# Crystals that contain oxygen compared by shear modulus, formation energy and elastic constant C11

The table lists the shear modulus, formation energy and elastic constant C11 of 6 crystals that contain oxygen, calculated with PBEsol in VASP 6.6.1.

\begin{tabular}{lrrrr}
\hline
crystal & structure & shear modulus (GPa) & formation energy (eV/atom) & C11 (GPa) \\
\hline
K2BrClO6 & R3m & 12.0 & -0.797 & 43.01 \\
K2BaMgP2O8 & P-3m1 & 49.2 & -2.681 & 167.94 \\
Ba2SnO4 & I4/mmm & 54.6 & -2.451 & 195.03 \\
Sc2SnPbO6 & R3 & 59.5 & -2.518 & 254.99 \\
ScTaSi2O8 & I-4m2 & 111.0 & -3.063 & 423.58 \\
Al3InO6 & R3 & 116.6 & -2.727 & 407.77 \\
\hline
\end{tabular}

On the whole, the elastic constant C11 is lower where the formation energy is higher. Ba2SnO4 and K2BaMgP2O8 go against this: Ba2SnO4 has the higher formation energy (-2.451 eV/atom against -2.681 eV/atom), yet its elastic constant C11 is higher (195.03 GPa against 167.94 GPa). A similar formation energy need not mean a similar elastic constant C11: K2BaMgP2O8 and Al3InO6 have formation energies of -2.681 eV/atom and -2.727 eV/atom but elastic constants C11 of 167.94 GPa and 407.77 GPa.